Computed bulk modulus, Debye temperature and Poisson's ratio of crystals of two elements

Below are bulk modulus, Debye temperature and Poisson's ratio of 12 crystals of two elements, calculated with PBEsol+D3(BJ) using SIESTA 5.4.2.

```
crystal	structure	bulk modulus (GPa)	elastic Debye temperature (K)	Poisson's ratio
SiO2	rutile	300.65	1162	0.22
Al2O3	R-3c	242.75	1020	0.23
SiC	P6_3mc	224.67	1146	0.17
SiC	wurtzite	224.51	1141	0.18
GeC	wurtzite	175.85	717	0.17
In2O3	R-3c	160.04	415	0.33
CuCl	rock salt	82.40	200	0.43
GaAs	Pa-3	74.14	336	0.25
MgSe	rock salt	71.75	417	0.21
InAs	Pa-3	61.00	233	0.31
HgTe	wurtzite	51.61	120	0.40
CdTe	wurtzite	46.11	146	0.38
```

As a rule, the entries with a higher Debye temperature are also those with a higher bulk modulus. Compare MgSe with CuCl. MgSe has the higher Debye temperature, 417 K against 200 K, and still its bulk modulus of 71.75 GPa is lower than the 82.40 GPa of CuCl. Bulk modulus ranges from 46.11 GPa for CdTe up to 300.65 GPa for SiO2.